**Calculated minimum direct gaps of crystals of three elements**

For 11 crystals of three elements, I calculated the minimum direct gaps with HSE06 as implemented in the unnamed code. The results are collected in the following table. Prior to these calculations, the crystal structures were relaxed with LDA. I derived the mean atomic mass from the chemical formula, not from the calculations.

| crystal | mean atomic mass (u) | minimum direct gap (eV) |
|---|---|---|
| NaNbO3 (cubic perovskite) | 33 | 3.89 |
| CaMoO4 (I4_1/a) | 33 | 4.86 |
| ScGaO3 (R-3) | 33 | 6.47 |
| GaAlN2 (Cm) | 31 | 4.41 |
| LiInO2 (P6_3/mmc) | 38 | 3.48 |
| MoSO6 (P42_12) | 28 | 1.13 |
| Ti3SiC4 (P-43m) | 27 | 1.81 |
| TiSiC2 (P6_3mc) | 25 | 1.65 |
| Na3ClO (Pm-3m) | 24 | 3.78 |
| ScAlO3 (R-3) | 24 | 6.63 |
| BaTiO3 (cubic perovskite) | 47 | 3.34 |

The smallest minimum direct gap in this set is that of MoSO6 (1.13 eV), and the largest is that of ScAlO3 (6.63 eV). For these crystals, knowing the minimum direct gap says little about the mean atomic mass.